**Results for point defects in crystals that contain oxygen: maximum gap near the Fermi level and maximum atomic spin moment**

The table lists maximum gap near the Fermi level and maximum atomic spin moment for 9 point defects in crystals that contain oxygen. We compute all values with PBE in CP2K. Before these calculations, another method, PBEsol, relaxes the crystal structures.

```
crystal    crystal structure                                      defect  max. gap near the Fermi level (eV)  max. spin moment of an atom (μB)
Ta2O5                   Pbam                  Zr-doped, cell of 28 atoms                                3.02                              0.16
MgZn2O3                   Cm  Zn vacancy (site 1 of 4), cell of 35 atoms                                1.58                              0.34
Zr3HfO8                 Pmm2           Li interstitial, cell of 25 atoms                                3.65                              0.37
SiO2                P4_32_12                  Sb-doped, cell of 24 atoms                                3.06                              0.47
SnSiO4                   I-4                                        5% F                                1.30                              0.69
TaAlO4                  P2/c                Ta vacancy, cell of 23 atoms                                2.87                              0.89
BaSnO3      cubic perovskite                                       25% V                                1.99                              1.10
TiSnPb2O6               I4mm            O interstitial, cell of 31 atoms                                0.36                              1.24
CrBO3                   R-3c                                    16.7% Cl                                0.79                              3.58
```

The maximum atomic spin moment and the maximum gap near the Fermi level tend to move in opposite directions: a larger maximum atomic spin moment usually comes with a smaller maximum gap near the Fermi level. Not every pair follows the pattern. For the Li interstitial in Zr3HfO8 and Zr-doped Ta2O5, the maximum atomic spin moments are 0.37 μB and 0.16 μB, so the Li interstitial in Zr3HfO8 has the larger maximum atomic spin moment, yet the maximum gaps near the Fermi level are 3.65 eV and 3.02 eV, and the maximum gap near the Fermi level of the Li interstitial in Zr3HfO8 is the larger one. One more counterexample comes from Sb-doped SiO2 and the Zn vacancy in MgZn2O3. For maximum atomic spin moment, we get 0.47 μB for Sb-doped SiO2 and 0.34 μB for the Zn vacancy in MgZn2O3. For maximum gap near the Fermi level, we get 3.06 eV for Sb-doped SiO2 and 1.58 eV for the Zn vacancy in MgZn2O3. So Sb-doped SiO2 has the larger maximum atomic spin moment but the larger maximum gap near the Fermi level. The Li interstitial in Zr3HfO8 has the largest maximum gap near the Fermi level in the table, at 3.65 eV, and the O interstitial in TiSnPb2O6 the smallest, at 0.36 eV.